I calculated the maximum atomic spin moment and maximum gap near the Fermi level for 9 point defects in crystals that contain oxygen with PBE, using SIESTA 5.4.2, and list the results below. The geometries come from a prior relaxation with r2SCAN.

| crystal | crystal structure | defect | max. spin moment of an atom (μB) | max. gap near the Fermi level (eV) |
|---|---|---|---|---|
| K2O | antifluorite | K vacancy, cell of 47 atoms | 0.1 | 2.0 |
| HfTiO4 | P2_1/m | Ti vacancy, cell of 23 atoms | 0.8 | 2.5 |
| Mg3ZnO4 | Cmmm | Mg vacancy (site 1 of 2), cell of 31 atoms | 0.2 | 3.3 |
| CaAs2O6 | P-31m | Sn-doped, cell of 27 atoms | 0.1 | 3.4 |
| KAlSiO4 | P6_3 | 12.5% N | 0.8 | 3.6 |
| SrHfO3 | Pnma | Hf vacancy, cell of 39 atoms | 0.7 | 3.7 |
| ScInSi2O7 | C2 | Zn-doped, cell of 44 atoms | 0.1 | 3.7 |
| Sr3As2O8 | R-3m | Ge-doped, cell of 26 atoms | 0.2 | 4.0 |
| Y3ScO6 | R3 | Ba-doped, cell of 30 atoms | 0.2 | 4.3 |

Sorting by maximum gap near the Fermi level does not bring the maximum atomic spin moment into any clear order. The maximum gap near the Fermi level is largest for Ba-doped Y3ScO6 and smallest for the K vacancy in K2O.